Using r2SCAN+rVV10 as implemented in the unnamed plane-wave code, we computed the gap between filled and empty levels and maximum shift of a host atom of 14 point defects in crystals that contain tin. The table below summarizes these values.

| crystal | crystal structure | defect | gap between filled and empty levels (eV) | max. shift of a host atom (Å) |
|---|---|---|---|---|
| Si4Ge5Sn | I-4m2 | Ge vacancy (site 1 of 3), cell of 29 atoms | 0.0 | 2.406 |
| SnS2 | CdI2 type | S interstitial, +1.6% biaxial strain in the (0001) plane, cell of 28 atoms | 0.8 | 1.321 |
| Ge2SnSb6Te9S3 | Cm | Sn interstitial, cell of 43 atoms | 0.0 | 0.530 |
| SnS | Pnma | Li interstitial, cell of 33 atoms | 0.0 | 0.486 |
| Ti2SnPb3O9 | Cm | Pb vacancy (3-fold site), cell of 44 atoms | 0.8 | 0.471 |
| Ge4SnTe4Se | R3m | Te-on-Ge antisite (site 3 of 4), cell of 30 atoms | 0.0 | 0.413 |
| MgSn2Pb2Se5 | Imm2 | Se-on-Pb antisite (site 2 of 2), cell of 30 atoms | 0.3 | 0.402 |
| SnPb3Se4 | Pmn2_1 | Pb-on-Se antisite (site 3 of 3), cell of 32 atoms | 0.0 | 0.340 |
| Ge2SnO6 | C2 | O vacancy (site 3 of 3), cell of 35 atoms | 3.1 | 0.310 |
| CuAgHgSnTe4 | I-4 | Hg-on-Cu antisite, cell of 32 atoms | 0.0 | 0.255 |
| Ge3SnSe2S2 | Pm | Ge-on-Se antisite (site 1 of 3), cell of 32 atoms | 0.1 | 0.251 |
| Ge3SnSe3S | Pm | Ge vacancy (next to 1 S and 2 Se), cell of 31 atoms | 0.0 | 0.209 |
| SnPbTeS | R3m | S vacancy, cell of 27 atoms | 0.2 | 0.132 |
| GeSnSeS | Pm | S-on-Se antisite (next to 2 Ge and 1 Sn), cell of 32 atoms | 0.9 | 0.090 |

The largest maximum shift of a host atom in the table belongs to the Ge vacancy in Si4Ge5Sn (2.406 Å), and the smallest belongs to the S-on-Se antisite in GeSnSeS (0.090 Å). The gap between filled and empty levels does not follow the maximum shift of a host atom in any evident way across this set.